# Calculated elastic constant C11 and shear modulus for a set of crystals of space group P3m1

Here we give the elastic constant C11 and shear modulus for 11 crystals of space group P3m1. These are calculated values, obtained with PET-OMat-S+D3(BJ) in UPET.

```
crystal,C11 (GPa),shear modulus (GPa)
Ga2InN3,276,83.30
Be3HgSeS3,126,42.53
Mo4Te3Se4S,160,32.89
ZnBeTeSe,108,31.82
Al2GaSb2P,107,31.48
Al2GaSb2As,105,31.28
AlInSbAs,89,25.19
Zn2TeS,93,22.47
Al5Ga3Te2Se3S3,88,18.56
Cd2TeS,65,11.77
Hg2TeS,58,8.91
```

On the whole, the higher the elastic constant C11, the higher the shear modulus. Compare Mo4Te3Se4S and Be3HgSeS3. The elastic constant C11 of Mo4Te3Se4S (160 GPa) is higher than that of Be3HgSeS3 (126 GPa), but the shear modulus of Mo4Te3Se4S (32.89 GPa) is lower than that of Be3HgSeS3 (42.53 GPa).